Results for iridium-doped crystals that contain platinum: density of states near the Fermi level, change in volume per atom and distance to the site's neighbours

We calculate density of states near the Fermi level, change in volume per atom and distance to the site's neighbours for 9 iridium-doped crystals that contain platinum with r2SCAN, running the unnamed code, and list the results below.

| crystal | crystal structure | defect | DOS within 0.4 eV of the Fermi level (states/eV per atom) | change in volume (%) | mean distance to neighbours (Å) |
|---|---|---|---|---|---|
| Al2Pt | antifluorite | Ir-doped, cell of 24 atoms | 0.39 | -0.28 | 2.5262 |
| TiPt3 | Cu3Au type | Ir-doped, cell of 32 atoms | 0.56 | -0.27 | 2.7519 |
| Cu3Pt | Cu3Au type | Ir-doped, cell of 32 atoms | 0.45 | -0.26 | 2.5907 |
| HgPt5P | P4/mmm | Ir-doped, cell of 28 atoms | 0.51 | -0.24 | 2.8687 |
| MnNi4Pd2Pt | P4mm | Ir-doped, cell of 32 atoms | 0.91 | -0.19 | 2.6174 |
| Ag3Pt | Cu3Au type | Ir-doped, cell of 32 atoms | 0.38 | -0.19 | 2.8519 |
| AgPt3 | Cu3Au type | Ir-doped, cell of 32 atoms | 0.80 | -0.19 | 2.7846 |
| AlPt | P2_13 | Ir-doped, cell of 32 atoms | 0.28 | -0.17 | 2.5827 |
| FeNi4Pd2Pt | P4mm | Ir-doped, cell of 32 atoms | 0.91 | -0.16 | 2.6218 |

Ir-doped FeNi4Pd2Pt has the largest change in volume per atom in the table, at -0.16 %, and Ir-doped Al2Pt the smallest, at -0.28 %. The density of states near the Fermi level and the change in volume per atom vary here without any clear connection.